**Crystals of space group R-3m: band gap, volume per atom and density**

For 13 crystals of space group R-3m, the table reports the band gap, volume per atom and density. These are calculated values: GPAW 26.7.0 was used with revPBE throughout. Please keep in mind that the mean atomic mass follows from the formula alone and did not come out of the calculations.

| crystal | band gap (eV) | mean atomic mass (u) | volume per atom (Å³) | density (g/cm³) |
|---|---|---|---|---|
| Sb | 0.000 | 122 | 32.7 | 6.19 |
| PtIr | 0.000 | 194 | 15.2 | 21.22 |
| Cd2TeSe | 0.000 | 108 | 26.7 | 6.70 |
| Ti8C5 | 0.000 | 34 | 12.6 | 4.49 |
| TaCu | 0.000 | 122 | 16.0 | 12.70 |
| AlNi | 0.000 | 43 | 12.8 | 5.54 |
| InCuO2 | 0.223 | 53 | 14.5 | 6.00 |
| ScAuF4 | 0.736 | 53 | 14.6 | 6.02 |
| ScCuF4 | 0.749 | 31 | 12.8 | 3.99 |
| YAlN2 | 0.837 | 36 | 11.7 | 5.09 |
| ScAlN2 | 0.880 | 25 | 10.1 | 4.09 |
| NaCoO2 | 0.906 | 28 | 9.9 | 4.75 |
| Si3Ge3N8 | 1.669 | 30 | 9.5 | 5.18 |

Ti8C5 and ScCuF4 have nearly the same volume per atom (12.6 Å³ and 12.8 Å³), but clearly different values of the band gap: 0.000 eV and 0.749 eV. Looking at the volume per atom and the band gap side by side, one tends to fall as the other rises. ScAuF4 and Ti8C5 go against this tendency. The volume per atom of ScAuF4 (14.6 Å³) is larger than that of Ti8C5 (12.6 Å³), yet its band gap (0.736 eV) is larger than the band gap of Ti8C5 (0.000 eV).